Films with (110) faces: maximum atomic spin moment, work function and surface energy

Below you will find 11 films with (110) faces, each with its maximum atomic spin moment, work function and surface energy as calculated in VASP with PBE.

| crystal | crystal structure | film | max. spin moment of an atom (μB) | work function (eV) | surface energy (J/m²) |
|---|---|---|---|---|---|
| CuAuPtRu(110) | Pmm2 | 9.0 Å | 0.374 | 5.19 | 1.37 |
| GaCo2Sn(110) | P4/mmm | 6.4 Å | 0.494 | 4.54 | 0.88 |
| HfVO4(110) | I4_1md | 9.5 Å | 1.500 | 4.97 | 0.68 |
| CoRu2Sn(110) | Heusler | 8.8 Å | 1.915 | 4.54 | 1.61 |
| AlFe2Co3(110) | P4/mmm | 8.1 Å | 2.862 | 4.75 | 2.17 |
| FeCu3(110) | P4/mmm | 7.2 Å | 2.870 | 4.42 | 1.64 |
| ZrHfCrN3(110) | I4mm | 6.7 Å | 3.067 | 2.64 | 1.24 |
| FeRh(110) | CsCl type | 17.0 Å | 3.227 | 4.76 | 1.90 |
| FeH4Cl2O2(110) | C2/m | 11.5 Å | 3.569 | 4.19 | 0.09 |
| MnFe2Co(110) | P4mm | 4.0 Å | 3.725 | 4.37 | 2.39 |
| MnNi2Sn(110) | Heusler | 4.3 Å | 3.785 | 4.32 | 1.22 |

The maximum atomic spin moment ranges from 0.374 μB for CuAuPtRu(110) up to 3.785 μB for MnNi2Sn(110). There is a tendency for a larger work function to go with a smaller maximum atomic spin moment. It is a tendency, not a strict rule.

An example that does not fit is MnFe2Co(110), whose work function of 4.37 eV is larger than the 2.64 eV of ZrHfCrN3(110), while its maximum atomic spin moment, at 3.725 μB, is larger than the 3.067 μB of ZrHfCrN3(110). The 5 crystals that contain iron have a mean maximum atomic spin moment of 3.251 μB, the others one of 1.856 μB.